**Computed elastic constant C13, maximum zone-centre phonon frequency without LO shift and volume per atom for crystals that contain silver**

For 18 crystals that contain silver, the elastic constant C13, maximum zone-centre phonon frequency without LO shift and volume per atom were calculated with PET-OMAD-S using UPET, and the results are collected in the table below.

| crystal | structure | C13 (GPa) | max. phonon at Γ, no LO shift (cm⁻¹) | volume per atom (Å³) |
|---|---|---|---|---|
| AlAg2Pt2As | P4mm | 95.5 | 335 | 16.8 |
| AgPtIr3 | R3m | 154.9 | 202 | 14.7 |
| Ag9Pd5 | P3m1 | 88.3 | 213 | 15.8 |
| Ag2Sb | R-3m | 70.3 | 152 | 20.0 |
| TiZnCuAgS4 | I-4 | 67.5 | 404 | 19.6 |
| AgGaS2 | I-42d | 58.1 | 349 | 21.0 |
| LiAl2Ag2 | P4/nmm | 64.8 | 323 | 18.5 |
| Ta2AgRu | I4/mmm | 186.0 | 207 | 16.0 |
| Al3Ag | R-3m | 72.7 | 326 | 16.2 |
| Ti2CuAg | P4/mmm | 105.9 | 238 | 14.9 |
| CuAgSe | P4/nmm | 73.8 | 188 | 16.8 |
| InAg3Au | R3m | 84.3 | 172 | 17.8 |
| NaSc2AgTe4 | P4/mmm | 26.6 | 244 | 25.6 |
| GaAgSnS4 | I-4 | 29.3 | 344 | 23.3 |
| LiAg | I4_1/amd | 48.4 | 362 | 15.5 |
| ZnCuAgSiS4 | I-4 | 68.9 | 488 | 18.8 |
| CdAg2GeSe4 | I-42m | 47.1 | 259 | 25.7 |
| InAgAu2 | P3m1 | 101.7 | 167 | 18.2 |

Of the crystals in the table, Ta2AgRu has the highest elastic constant C13 (186.0 GPa) and NaSc2AgTe4 the lowest (26.6 GPa). Crystals with a larger volume per atom tend to have a lower elastic constant C13, although the relation is not strict. Compared with LiAg, InAgAu2 has the larger volume per atom (18.2 Å³ against 15.5 Å³) and nevertheless the higher elastic constant C13 (101.7 GPa against 48.4 GPa), contrary to the tendency. A similar volume per atom, 15.8 Å³ for Ag9Pd5 and 16.0 Å³ for Ta2AgRu, does not imply a similar elastic constant C13: the values are 88.3 GPa and 186.0 GPa.